Calculated gap between filled and empty levels and maximum atomic spin moment of point defects in crystals that contain oxygen

This table contains calculated values of gap between filled and empty levels and maximum atomic spin moment for 10 point defects in crystals that contain oxygen. All calculations were done in VASP 6.6.1 using DD-r2SCANH. Structural relaxation had been carried out beforehand with HSE06.

```
crystal   crystal structure                                      defect  gap between filled and empty levels (eV)  max. spin moment of an atom (μB)
HfSiO4             I4_1/amd                  Ba-doped, cell of 48 atoms                                     1.433                              0.27
Sc6TeO12                R-3                  Ti-doped, cell of 38 atoms                                     2.292                              0.29
Al4CO4               Cmc2_1                                    6.25% Pb                                     3.206                              0.27
BaAl2O4              P6_322                                    8.33% Pb                                     3.410                              0.20
MgAl2O4                Cmcm                   H-doped, cell of 70 atoms                                     3.835                              0.09
Al2O3                  R-3c                  Ag-doped, cell of 70 atoms                                     4.355                              0.85
Sc2Ge2O7               C2/m                  In-doped, cell of 33 atoms                                     4.402                              0.72
Ga4CdO7                C2/c  Ga vacancy (site 2 of 2), cell of 23 atoms                                     4.502                              0.78
Li3PO4               Pmn2_1                  Br-doped, cell of 32 atoms                                     4.670                              0.30
SiO2               P4_12_12                                     3.12% C                                     7.570                              0.88
```

A larger gap between filled and empty levels usually goes together with a larger maximum atomic spin moment in this table. H-doped MgAl2O4 has a larger gap between filled and empty levels than Ti-doped Sc6TeO12 (3.835 eV against 2.292 eV), but its maximum atomic spin moment is smaller (0.09 μB against 0.29 μB). The gap between filled and empty levels ranges from 1.433 eV for Ba-doped HfSiO4 to 7.570 eV for SiO2 with 3.12% C.